Here are 11 crystals that contain oxygen, each with its density of states near the Fermi level and mean nearest-neighbour distance. The numbers come from calculations with PW91, run in SIESTA 5.4.2.

\begin{tabular}{lrrr}
\hline
crystal & structure & DOS within 0.2 eV of the Fermi level (states/eV per atom) & mean nearest-neighbour distance (Å) \\
\hline
SrSc2PbO6 & P4/mmm & 0.951 & 2.2367 \\
Ba2TiTaO6 & P4/mmm & 0.231 & 2.1880 \\
CaMoO3 & cubic perovskite & 0.370 & 2.1437 \\
RbLaCuO3 & Imm2 & 0.169 & 2.1420 \\
InFeO3 & P6\_3/mmc & 0.385 & 2.0346 \\
NbO2 & rutile & 0.537 & 2.0325 \\
KTiO3 & P4mm & 0.526 & 2.0324 \\
TiNbO4 & Cmmm & 0.582 & 2.0002 \\
WO2 & rutile & 0.269 & 1.9854 \\
OsO2 & rutile & 0.494 & 1.9682 \\
WMoO5 & I4mm & 0.406 & 1.8763 \\
\hline
\end{tabular}

The density of states near the Fermi level spans a range from 0.169 states/eV per atom for RbLaCuO3 to 0.951 states/eV per atom for SrSc2PbO6. Knowing the mean nearest-neighbour distance of a crystal here says little about its density of states near the Fermi level.